**Minimum direct gap, electron affinity and ionisation energy of films with (010) faces**

The minimum direct gap, electron affinity and ionisation energy given here for 17 films with (010) faces are calculated values (revTPSS, VASP 6.6.1). Structural relaxation was carried out beforehand with PBEsol.

| crystal | crystal structure | film | minimum direct gap (eV) | electron affinity (eV) | ionisation energy (eV) |
|---|---|---|---|---|---|
| KCSN(010) | Pbcm | 9.9 Å | 4.491 | 1.56 | 5.992 |
| ZrHfO4(010) | – | 7 Å, O at the surface | 3.731 | 2.11 | 5.778 |
| CsPbBr3(010) | Pnma | 6.8 Å | 3.682 | 2.21 | 5.895 |
| Y2Sc2InN5(010) | Immm | 4.7 Å | 1.104 | 2.39 | 3.486 |
| Sc2GaN3(010) | Immm | 8.9 Å | 1.014 | 3.00 | 3.942 |
| Al2GaN3(010) | – | 14 Å, Al at the surface | 2.613 | 3.22 | 5.585 |
| Pb5SeS4(010) | Immm | 8.9 Å | 0.902 | 3.47 | 4.369 |
| Mg2SnO4(010) | Pbam | 14.7 Å | 3.239 | 3.54 | 6.707 |
| GaIn2As2P(010) | Cm | 4.2 Å | 1.755 | 3.54 | 5.224 |
| Ga3In2SbAs4(010) | Cm | 8.4 Å | 1.173 | 3.91 | 4.890 |
| Ga3SbAs2(010) | Imm2 | 18.5 Å | 0.644 | 4.01 | 4.538 |
| AlIn2N3(010) | Imm2 | 10.2 Å | 0.744 | 4.34 | 5.025 |
| Al3SbAs2(010) | Imm2 | 18.6 Å | 1.098 | 4.39 | 4.903 |
| In3Sb2P(010) | Imm2 | 6.7 Å | 0.742 | 4.52 | 4.793 |
| GaHO2(010) | Pnma | 4.5 Å | 3.082 | 5.44 | 8.456 |
| SnSiO4(010) | Cmmm | 16.1 Å | 1.734 | 5.50 | 7.131 |
| HfSiO4(010) | Cmmm | 13.0 Å | 1.603 | 5.65 | 7.251 |

GaHO2(010) has the highest ionisation energy of all entries, 8.456 eV, while Y2Sc2InN5(010) has the lowest ionisation energy, 3.486 eV. In general, the ionisation energy is higher where the minimum direct gap is larger.

Compared with HfSiO4(010), ZrHfO4(010) has a larger minimum direct gap (3.731 eV against 1.603 eV) and nevertheless a lower ionisation energy (5.778 eV against 7.251 eV). Averaged over the 5 crystals that contain oxygen, the ionisation energy is 7.065 eV, while the other crystals give a mean of 4.887 eV.